The table lists 12 crystals of space group R-3c with their band gap, lattice parameter c and mean nearest-neighbour distance. We calculated these values with AM05, using SIESTA 5.4.2.

```
crystal   band gap (eV)   c (Å)  mean nearest-neighbour distance (Å)
LiBiO3            0.331  14.251                               1.9808
Al2O3             5.931  13.010                               1.8670
InBO3             2.708  15.499                               1.5468
Y2Se3             1.958  19.218                               2.8137
Pd2RuBi3          0.000  16.908                               2.7626
ZnCO3             3.752  14.877                               1.4615
Pd2PtBi3          0.000  16.741                               2.8188
Ti2O3             0.000  13.905                               2.0009
InF3              3.841  14.877                               2.1030
AlBO3             5.707  13.712                               1.4967
GaBO3             3.936  14.212                               1.5113
La2O3             3.823  15.565                               2.3931
```

Among these crystals, the mean nearest-neighbour distance is largest for Pd2PtBi3 (2.8188 Å). It is smallest for ZnCO3 (1.4615 Å). A larger mean nearest-neighbour distance usually goes with a larger lattice parameter c in this set. An exception appears for Al2O3 and ZnCO3. Their mean nearest-neighbour distances are 1.8670 Å and 1.4615 Å, so the mean nearest-neighbour distance of Al2O3 is larger. Their lattice parameters c are 13.010 Å and 14.877 Å, so the lattice parameter c of Al2O3 is smaller. Ti2O3 and InBO3 form one more exception. The larger mean nearest-neighbour distance belongs to Ti2O3 (2.0009 Å, compared with 1.5468 Å for InBO3). The lattice parameter c of Ti2O3, at 13.905 Å, is smaller than the 15.499 Å found for InBO3. The mean nearest-neighbour distance increases monotonically in AlBO3 1.4967 Å, GaBO3 1.5113 Å, InBO3 1.5468 Å, where one element goes down its group. With AM05, calculated band gaps tend to fall below measured values.